### Table of volume per atom and lattice parameter c for crystals of space group I4/mcm that contain nickel

The table below lists volume per atom and lattice parameter c for 8 crystals of space group I4/mcm that contain nickel. All values were calculated with r2SCAN in VASP.

| crystal | volume per atom (Å³) | c (Å) |
|---|---|---|
| Ni2B | 8.53 | 4.2141 |
| Ta2Ni | 15.49 | 4.8407 |
| Zr2Ni | 18.28 | 5.2397 |
| NiMo2 | 13.97 | 4.7810 |
| Mg2Ni | 16.72 | 5.2849 |
| Hf2Ni | 17.63 | 5.2288 |
| Ti2Ni | 14.71 | 4.9019 |
| Al2Ni | 13.55 | 4.8470 |

Crystals with a larger volume per atom mostly have a larger lattice parameter c as well. It is a tendency, not a strict rule. Ta2Ni is one case that doesn't fit. Its volume per atom of 15.49 Å³ is larger than the 14.71 Å³ of Ti2Ni. Its lattice parameter c of 4.8407 Å is smaller than the 4.9019 Å of Ti2Ni. In the series Ti2Ni 4.9019 Å, Zr2Ni 5.2397 Å, Hf2Ni 5.2288 Å, one element moves down its group. The lattice parameter c goes up at some steps and down at others.